Each row gives maximum gap near the Fermi level and maximum atomic spin moment for one of 12 point defects in crystals that contain sulfur. The values come from HSE06 calculations in VASP. The crystal structures were relaxed beforehand with r2SCAN.

| crystal | crystal structure | defect | max. gap near the Fermi level (eV) | max. spin moment of an atom (μB) |
|---|---|---|---|---|
| SrS3 | Aea2 | 25% Lu | 0.87 | 0.198 |
| SnS2 | Fd-3m | Re-doped, cell of 24 atoms | 1.16 | 2.407 |
| InS | – | 5.56% P, sheet | 1.31 | 0.287 |
| MgCu2SiS4 | Pmn2_1 | Sb-doped, cell of 32 atoms | 1.26 | 0.174 |
| Mg7ZnS8 | Cmmm | Ag-doped, cell of 48 atoms | 1.73 | 0.239 |
| TiSn3S8 | R-3m | P-doped, cell of 24 atoms | 1.06 | 0.338 |
| Mg3SeS2 | P3m1 | Bi-doped, cell of 24 atoms | 1.32 | 0.384 |
| Sc2S3 | Fddd | Sb-doped, cell of 40 atoms | 0.66 | 0.441 |
| In4SeS5 | C2 | Cd-doped, cell of 40 atoms | 0.83 | 0.199 |
| ZnGaPS | R3m | Ga vacancy, cell of 27 atoms | 1.27 | 0.361 |
| CuCSN | R3m | 6.25% Cd | 1.71 | 0.302 |
| HfSn3S8 | R-3m | P-doped, cell of 48 atoms | 1.11 | 0.311 |

Knowing the maximum atomic spin moment of a crystal here says little about its maximum gap near the Fermi level. The mean maximum atomic spin moment is 1.019 μB for crystals that contain tin, of which there are 3. For the rest it is 0.287 μB.